# Calculated density, volume per atom, density of states near the Fermi level and formation energy of crystals of space group C2/m

Calculations with r2SCAN in the unnamed code yielded the density, volume per atom, density of states near the Fermi level and formation energy of 13 crystals of space group C2/m, which are listed below.

| crystal | density (g/cm³) | volume per atom (Å³) | DOS within 0.2 eV of the Fermi level (states/eV per atom) | formation energy (eV/atom) |
|---|---|---|---|---|
| ZrHfN2 | 10.452 | 11.825 | 0.2 | -1.919 |
| CoMo2S4 | 5.920 | 15.191 | 0.4 | -0.736 |
| TaV2MoC4 | 8.972 | 9.875 | 0.4 | -0.448 |
| Nb4W2C3 | 10.600 | 13.496 | 0.4 | -0.439 |
| VMoSi4 | 5.531 | 12.971 | 0.3 | -0.430 |
| TaNbAl6 | 5.762 | 15.698 | 0.1 | -0.429 |
| TaW2Si6 | 9.619 | 13.755 | 0.2 | -0.334 |
| Zr2V2ReW | 10.541 | 17.181 | 0.8 | -0.261 |
| NiCuAu2Sn4 | 10.256 | 20.057 | 0.3 | -0.141 |
| Nb2V2WMo | 9.713 | 16.170 | 0.5 | -0.075 |
| TaW7 | 18.915 | 16.108 | 0.4 | -0.057 |
| InAg | 8.838 | 20.921 | 0.3 | 0.008 |
| Rh2Ru5 | 12.418 | 13.586 | 1.0 | 0.067 |

The formation energy tends to be higher where the volume per atom is larger, although the trend is not strict. Not all crystals follow this pattern. The volume per atom is larger for Zr2V2ReW (17.181 Å³) than for Rh2Ru5 (13.586 Å³), whereas the formation energy of Zr2V2ReW (-0.261 eV/atom) is lower than that of Rh2Ru5 (0.067 eV/atom). Among the crystals considered, InAg has the largest volume per atom (20.921 Å³) and TaV2MoC4 the smallest (9.875 Å³).